Below are the volume per atom and density of 13 crystals of space group P-6m2. They come from r2SCAN calculations in VASP. Unlike the other columns, the mean atomic mass needs no calculation. The formula gives it.

| crystal | volume per atom (Å³) | density (g/cm³) | mean atomic mass (u) |
|---|---|---|---|
| In5Hg | 26.22 | 8.2 | 129.11 |
| RbIn6Ag4 | 24.29 | 7.5 | 109.62 |
| Sc3Hf | 24.10 | 5.4 | 78.34 |
| Zn4As2Se | 23.82 | 4.9 | 70.05 |
| Zn3GaAs2P | 19.89 | 5.3 | 63.81 |
| SrCu4CS | 17.29 | 5.3 | 55.12 |
| Al6CuPt | 15.55 | 5.6 | 52.56 |
| Zn3Ag | 15.01 | 8.4 | 76.00 |
| Pd8SiGe3 | 14.83 | 10.2 | 91.44 |
| Pt3Ru5 | 14.27 | 15.9 | 136.32 |
| Al3Ni | 14.09 | 4.1 | 34.91 |
| Sc2InCuO4 | 13.65 | 5.1 | 41.53 |
| Al2CuAgO4 | 10.45 | 5.7 | 36.17 |

In this set, Pt3Ru5 has the highest density: 15.9 g/cm³. Al3Ni lies at the other end, with 4.1 g/cm³. A rough rule holds in this set. A higher mean atomic mass tends to come with a higher density. Treat it as a tendency only. Here is a case that breaks the rule. Zn4As2Se has a mean atomic mass of 70.05 u, Al2CuAgO4 one of 36.17 u. So the mean atomic mass is higher for Zn4As2Se. Its density is 4.9 g/cm³, though, and that is lower than 5.7 g/cm³ for Al2CuAgO4. Zn4As2Se is less dense than Al2CuAgO4, even though its atoms are heavier. The reason is that they take up more room: 23.82 Å³ per atom against 10.45 Å³.